Computed volume per atom, band gap and density of crystals that contain aluminium

The following values are calculated, not measured: volume per atom, band gap and density for 7 crystals that contain aluminium, obtained with r2SCAN in VASP.

| crystal | volume per atom (Å³) | band gap (eV) | density (g/cm³) |
|---|---|---|---|
| TaAlSiC (R3m) | 13.1 | 0.000 | 7.833 |
| AlIn7N8 (P-42m) | 14.9 | 0.320 | 6.575 |
| Al2Ga2InN5 (Cm) | 11.7 | 2.109 | 5.358 |
| AlIn3P4 (P-43m) | 24.3 | 1.703 | 4.236 |
| Al5GaAs6 (Cm) | 22.9 | 1.786 | 3.961 |
| LiZr2AlO6 (P4/mmm) | 13.2 | 0.258 | 3.933 |
| Al8Sb3P2N3 (P3m1) | 18.3 | 0.000 | 3.887 |

In this set of crystals, the band gap and the density do not appear to be related in any clear way. The 3 crystals that contain indium have a mean band gap of 1.377 eV, against 0.511 eV for the others.